**Crystals of four elements compared by formation energy, band gap and mean nearest-neighbour distance**

Using r2SCAN in VASP, we computed the formation energy, band gap and mean nearest-neighbour distance of 15 crystals of four elements. The table summarizes what came out. The mean atomic mass in the table is not a calculated result. It follows directly from the formula.

| crystal | structure | mean atomic mass (u) | formation energy (eV/atom) | band gap (eV) | mean nearest-neighbour distance (Å) |
|---|---|---|---|---|---|
| BaZn2AsP | P4mm | 74.80 | -0.7054 | 0.202 | 2.6095 |
| Ca3Ag3As2P | P-62m | 69.41 | -0.8880 | 0.000 | 2.8095 |
| W3MoSi7Ge | Cm | 76.39 | -0.2835 | 0.000 | 2.5868 |
| In2CdSiAs4 | I-42m | 83.73 | -0.2944 | 0.594 | 2.4726 |
| Ni2Pt2Si3Ge | Pm | 83.05 | -0.5322 | 0.000 | 2.3460 |
| TiRuBi2O6 | C2/m | 66.29 | -1.5841 | 0.000 | 2.0337 |
| Ge4Sn3Te6Se | Cm | 106.52 | -0.1447 | 0.447 | 2.8411 |
| TiPtP2Cl2 | P2/m | 62.63 | -0.4756 | 0.000 | 2.3027 |
| TiSi2SnO8 | Pmmm | 29.23 | -2.5749 | 1.742 | 1.8516 |
| Li2AlGaO4 | Pc | 21.82 | -2.6368 | 4.921 | 1.8257 |
| Al3GaAg4S8 | C2 | 52.41 | -0.8512 | 2.225 | 2.3339 |
| MgVAsO6 | Cm | 27.35 | -2.1806 | 2.518 | 1.7326 |
| Cd3TeSeS | Cm | 95.98 | -0.6828 | 0.980 | 2.6308 |
| Sn4TeSeS2 | Pmmm | 93.19 | -0.3120 | 0.000 | 2.9783 |
| CaRu2PbO6 | I-42m | 54.54 | -1.6070 | 0.000 | 2.0898 |

Of the crystals listed, Sn4TeSeS2 has the largest mean nearest-neighbour distance (2.9783 Å) and MgVAsO6 has the smallest mean nearest-neighbour distance (1.7326 Å). Sorting by mean nearest-neighbour distance and by mean atomic mass gives broadly similar orders, since crystals with a larger mean nearest-neighbour distance tend to have a higher mean atomic mass. Ca3Ag3As2P and In2CdSiAs4 go against this tendency. The mean nearest-neighbour distance of Ca3Ag3As2P (2.8095 Å) is larger than that of In2CdSiAs4 (2.4726 Å), yet its mean atomic mass (69.41 u) is lower than the mean atomic mass of In2CdSiAs4 (83.73 u). With almost equal mean nearest-neighbour distance, 2.8095 Å for Ca3Ag3As2P and 2.8411 Å for Ge4Sn3Te6Se, the two crystals still differ clearly in mean atomic mass, at 69.41 u and 106.52 u.

The calculations cover structures regardless of whether they can be made. Some of these crystals exist only on paper.